For 9 crystals that contain lead, the maximum zone-centre phonon frequency without LO shift and volume per atom given here were calculated with PBEsol, using VASP.

```
crystal     structure  max. phonon at Γ, no LO shift (cm⁻¹)  volume per atom (Å³)
TiSnPb2O6        I4mm                                 779.8                12.936
TiSnPb2O6        Imm2                                 772.8                13.038
ZrTiPb2O6        Imm2                                 797.6                13.321
Sr2TiPbO6      P4/mmm                                 769.4                13.485
CaPbF4           R-3m                                 322.6                15.196
MgPbS2           R-3m                                 260.8                21.495
GePb2Se3        P-3m1                                 166.7                25.984
ZnPb3Se2S2       P3m1                                 269.2                30.442
Pb2SeS          P-4m2                                 196.7                36.938
```

The maximum zone-centre phonon frequency without LO shift and the volume per atom tend to move in opposite directions: a higher maximum zone-centre phonon frequency without LO shift usually comes with a smaller volume per atom. For ZrTiPb2O6 (maximum zone-centre phonon frequency without LO shift 797.6 cm⁻¹, volume per atom 13.321 Å³) and TiSnPb2O6 (I4mm) (maximum zone-centre phonon frequency without LO shift 779.8 cm⁻¹, volume per atom 12.936 Å³), the tendency fails: the higher maximum zone-centre phonon frequency without LO shift belongs to ZrTiPb2O6, yet its volume per atom is larger. Among these crystals, Pb2SeS has the largest volume per atom, at 36.938 Å³, and TiSnPb2O6 (I4mm) the smallest, at 12.936 Å³. Averaged over the 3 crystals that contain selenium, the volume per atom is 31.121 Å³, compared with 14.912 Å³ for the rest.